The defect formation energy, outward shift of the neighbours and maximum shift of a host atom shown here for 15 silicon vacancies are calculated values. SevenNet was used, with SevenNet-l3i5 as the method.

| crystal | crystal structure | defect | defect formation energy (eV) | mean outward shift of neighbours (Å) | max. shift of a host atom (Å) |
|---|---|---|---|---|---|
| ZrSiO4 | F-43m | Si vacancy, cell of 23 atoms | 13.867 | -0.101 | 0.774 |
| YTaSi2O8 | I-4 | Si vacancy (site 1 of 2), cell of 23 atoms | 12.986 | 0.239 | 0.329 |
| Ge2SiN4 | Cc | Si vacancy, cell of 27 atoms | 10.246 | 0.166 | 0.243 |
| SiO2 | C2 | Si vacancy (site 1 of 2), cell of 35 atoms | 5.207 | -0.090 | 0.977 |
| Sc4Ir7Si6 | Im-3m | Si vacancy, cell of 33 atoms | 2.579 | 0.105 | 0.312 |
| Si7Ge3 | R3m | Si vacancy (site 1 of 7), cell of 29 atoms | 2.504 | -0.215 | 0.353 |
| Si | diamond | Si vacancy, cell of 53 atoms | 2.236 | -0.230 | 0.230 |
| Si7Ge5 | Cm | Si vacancy (site 2 of 7), cell of 35 atoms | 2.072 | -0.258 | 0.305 |
| Si14GeC | P3m1 | Si vacancy (site 2 of 14), cell of 47 atoms | 2.037 | -0.310 | 0.404 |
| Si9C | R3m | Si vacancy (site 8 of 9), cell of 39 atoms | 2.006 | -0.286 | 0.288 |
| HfPtSi | Pnma | Si vacancy, cell of 23 atoms | 1.943 | -0.077 | 0.146 |
| Li4Mg2SiSn | Cmm2 | Si vacancy, cell of 31 atoms | 1.597 | 0.056 | 0.232 |
| CaMgSi | Pnma | Si vacancy, cell of 23 atoms | 1.575 | 0.064 | 0.127 |
| HfTiSi4 | F222 | Si vacancy (14-fold site), cell of 35 atoms | 1.554 | -0.021 | 0.190 |
| MoSi2 | I4/mmm | Si vacancy, cell of 26 atoms | 1.240 | -0.017 | 0.178 |

In general, the defect formation energy is higher where the maximum shift of a host atom is larger. This does not hold for every pair. The Si vacancy in Si14GeC has a larger maximum shift of a host atom than the Si vacancy in Ge2SiN4 (0.404 Å against 0.243 Å), but a lower defect formation energy (2.037 eV against 10.246 eV). Of all crystals in the table, the Si vacancy in CaMgSi has the smallest maximum shift of a host atom (0.127 Å) and the Si vacancy in SiO2 the largest (0.977 Å). The 3 crystals that contain oxygen have a mean maximum shift of a host atom of 0.693 Å, the others one of 0.251 Å.

All defects are taken as neutral. Their energies are given for atoms exchanged with the pure elements.